**Computed minimum direct gaps of selected crystals that contain sulfur**

For 14 crystals that contain sulfur, the minimum direct gaps were calculated in GPAW 26.7.0 with HSE06@PBE. The results are tabulated here. The structures used here were first relaxed with PBE. The column of mean atomic mass comes from the chemical formula alone.

| crystal | structure | minimum direct gap (eV) | mean atomic mass (u) |
|---|---|---|---|
| Ge4SnTe4S | Cm | 0.59 | 95.2 |
| ZnCdHg2S4 | Cm | 1.22 | 88.4 |
| Cd8Te6SeS | Pmm2 | 1.14 | 111.0 |
| Na4SnS4 | P-42_1c | 3.04 | 37.7 |
| SrMgSO | R3m | 3.33 | 40.0 |
| AlGaS3 | C2/m | 2.32 | 38.6 |
| SrSiGe2S5 | Cm | 1.81 | 46.8 |
| LaBiS3 | P3m1 | 2.28 | 88.8 |
| Li4InAg3S4 | P-43m | 1.69 | 49.5 |
| ZrSiGeS6 | P2 | 2.49 | 42.7 |
| NbAlCd2S6 | R3 | 2.13 | 53.7 |
| LiS | P-62m | 2.56 | 19.5 |
| CdS2 | Pa-3 | 2.25 | 58.8 |
| RbHf2AlS5O | Amm2 | 2.42 | 64.6 |

Ge4SnTe4S sits at the bottom in minimum direct gap with 0.59 eV. SrMgSO sits at the top with 3.33 eV. In most cases, the minimum direct gap is smaller where the mean atomic mass is higher. LaBiS3 has a higher mean atomic mass than Li4InAg3S4 (88.8 u against 49.5 u). Its minimum direct gap is nevertheless larger: 2.28 eV against 1.69 eV.